Calculations with PBEsol in Quantum ESPRESSO gave the volume per atom, density and bulk modulus shown below for 12 crystals of space group P4/mmm. The mean atomic mass is given for reference. It comes from the formula, not from the calculations.

| crystal | volume per atom (Å³) | density (g/cm³) | bulk modulus (GPa) | mean atomic mass (u) |
|---|---|---|---|---|
| K4TeSe | 39.9 | 2.5 | 16.21 | 60.49 |
| K4SeS | 34.4 | 2.2 | 19.37 | 44.57 |
| Ca2TeSe | 28.3 | 4.2 | 45.34 | 71.68 |
| SnPbSe2 | 27.3 | 7.3 | 55.98 | 120.96 |
| CsKF2 | 23.1 | 3.8 | 28.27 | 52.50 |
| CaCuS2 | 19.2 | 3.6 | 70.28 | 41.94 |
| SrAgO2 | 14.5 | 6.5 | 106.58 | 56.87 |
| Ca3BN3 | 14.3 | 2.9 | 86.96 | 24.72 |
| Ba2ScTaO6 | 13.8 | 7.2 | 160.08 | 59.66 |
| YScN2 | 12.8 | 5.2 | 186.28 | 40.47 |
| NiPd | 12.6 | 10.8 | 211.92 | 82.56 |
| ZrNbC2 | 11.8 | 7.3 | 276.58 | 52.04 |

Crystals with a higher density mostly have a higher bulk modulus as well. SnPbSe2 departs from the tendency relative to YScN2: a higher density (7.3 g/cm³ against 5.2 g/cm³) with a lower bulk modulus (55.98 GPa against 186.28 GPa). Ba2ScTaO6 and ZrNbC2 have nearly the same density (7.2 g/cm³ and 7.3 g/cm³) but clearly different bulk moduli (160.08 GPa and 276.58 GPa).